We calculated the band gaps of 7 crystals of space group P-4m2 that contain sulfur with LDA, running the calculations in FLEUR. The table gathers the results. Before these calculations, the crystal structures had been relaxed with a different method, r2SCAN. The mean atomic mass is listed for convenience. It is taken from the formula, not from the calculations.

| crystal | band gap (eV) | mean atomic mass (u) |
|---|---|---|
| CuInS2 | 0.0 | 61 |
| Zn2SeS | 1.4 | 60 |
| ZnPbS2 | 0.5 | 84 |
| CdZnS2 | 1.2 | 60 |
| BeCuS2 | 0.0 | 34 |
| CdSnS2 | 0.5 | 74 |
| CdPbS2 | 0.9 | 96 |

For mean atomic mass and band gap, this table shows no clear relation.

It is common for LDA to give band gaps below the measured values.